Each row gives the calculated ionisation energy and minimum direct gap of one of 14 films with (11-20) faces (PBE, VASP).

| crystal | crystal structure | film | ionisation energy (eV) | minimum direct gap (eV) |
|---|---|---|---|---|
| SnPbSe2(11-20) | R-3m | 4.3 Å | 4.671 | 1.417 |
| Si(11-20) | R-3 | 11.8 Å, H-capped | 4.556 | 0.802 |
| Al2GaP3(11-20) | P3m1 | 3.9 Å | 5.892 | 2.234 |
| SrPbCl4(11-20) | – | 8 Å, Pb at the surface | 6.265 | 3.516 |
| Ga2InAs2P(11-20) | P3m1 | 4.1 Å | 5.316 | 1.797 |
| AlN(11-20) | wurtzite | 11.0 Å | 5.785 | 2.930 |
| AlGaCu2O4(11-20) | P-3m1 | 7.4 Å | 4.755 | 0.885 |
| Ga3Sb2As(11-20) | P3m1 | 6.4 Å | 4.732 | 0.543 |
| SnPbTeS(11-20) | R3m | 4.4 Å | 4.709 | 1.440 |
| Al4C3(11-20) | R-3m | 5.0 Å | 4.640 | 0.427 |
| Al2PN(11-20) | R3m | 7.0 Å | 5.288 | 1.369 |
| Y2ScInN4(11-20) | R-3m | 6.8 Å | 3.588 | 1.017 |
| Cd4Te3Se(11-20) | R3m | 4.6 Å | 5.501 | 1.903 |
| Mg3Bi2(11-20) | P-3m1 | 4.7 Å | 4.526 | 1.031 |

The largest minimum direct gap belongs to SrPbCl4(11-20) (3.516 eV), the smallest to Al4C3(11-20) (0.427 eV). Where the ionisation energy is higher, the minimum direct gap tends to be larger too.

Ga3Sb2As(11-20) goes against this: its ionisation energy is higher than that of Mg3Bi2(11-20) (4.732 eV against 4.526 eV), yet its minimum direct gap is smaller (0.543 eV against 1.031 eV). AlGaCu2O4(11-20) and SnPbSe2(11-20) form one more exception, as AlGaCu2O4(11-20) has the higher ionisation energy of the two (4.755 eV and 4.671 eV) but a smaller minimum direct gap (0.885 eV and 1.417 eV).